For 9 crystals of space group C2/m, the table gives the density, transverse speed of sound and Poisson's ratio that PET-OMAD-S calculations in UPET 0.3.1 yield.

```
crystal         density (g/cm³)  transverse speed of sound (km/s)  Poisson's ratio
Li6H5F                     1.15                             6.192            0.149
Na3Lu2YS6                  4.50                             2.344            0.260
Sc3AlGa2N6                 5.28                             4.707            0.279
ScAlInN3                   5.90                             4.512            0.247
ScInN2                     6.56                             4.098            0.247
Zr5Nb2N7                   7.69                             4.068            0.284
Cd3Pb9Te6Se4S2             8.06                             1.558            0.319
Ta3Mo4                    13.56                             2.427            0.343
ZrHfAu4                   16.20                             1.545            0.387
```

Crystals with a higher density mostly have a higher Poisson's ratio as well. ScInN2 runs against this tendency: its density is higher than that of Sc3AlGa2N6 (6.56 g/cm³ against 5.28 g/cm³), yet its Poisson's ratio is lower (0.247 against 0.279). The density ranges from 1.15 g/cm³ for Li6H5F to 16.20 g/cm³ for ZrHfAu4.